## Table of ionisation energy, minimum direct gap and electron affinity for films that contain sulfur

The table lists the ionisation energy, minimum direct gap and electron affinity of 9 films that contain sulfur. All values were calculated with HSE06@PBE in GPAW 26.7.0. The structures used here had first been relaxed with PBEsol.

```
crystal           crystal structure                     film  ionisation energy (eV)  minimum direct gap (eV)  electron affinity (eV)
ZrSO(001)                     P2_13                    5.7 Å                     6.1                     3.68                   2.594
ZrSiSO3(110)                      –    9 Å, S at the surface                     7.1                     3.65                   3.654
Zr5S2O8(101)                      –   15 Å, S at the surface                     7.7                     3.54                   4.165
Zn2SeS(11-20)                   R3m                    5.8 Å                     6.5                     3.27                   3.401
MgZn2HgS4(11-20)               P3m1                    7.8 Å                     6.8                     2.99                   3.790
ZnBeTeS(010)                     Cm                    9.7 Å                     6.2                     2.93                   3.307
BaS(110)                          –  11 Å, Ba at the surface                     4.4                     2.59                   1.788
GeSnSeS(110)                 Pmc2_1                   14.6 Å                     5.0                     1.58                   3.743
Sn2SeS(100)                  Pmn2_1                    8.2 Å                     5.4                     1.57                   3.912
```

A higher ionisation energy tended to go with a larger minimum direct gap in this table. MgZn2HgS4(11-20) and ZrSO(001) did not fit this. The ionisation energy of MgZn2HgS4(11-20) was higher (6.8 eV against 6.1 eV), but its minimum direct gap, 2.99 eV, was smaller than the 3.68 eV of ZrSO(001).

Zr5S2O8(101) came out with the highest ionisation energy (7.7 eV), while BaS(110) had the lowest (4.4 eV). Averaged over the 3 crystals that contain oxygen, the ionisation energy was 7.0 eV. For the remaining crystals the mean was 5.7 eV.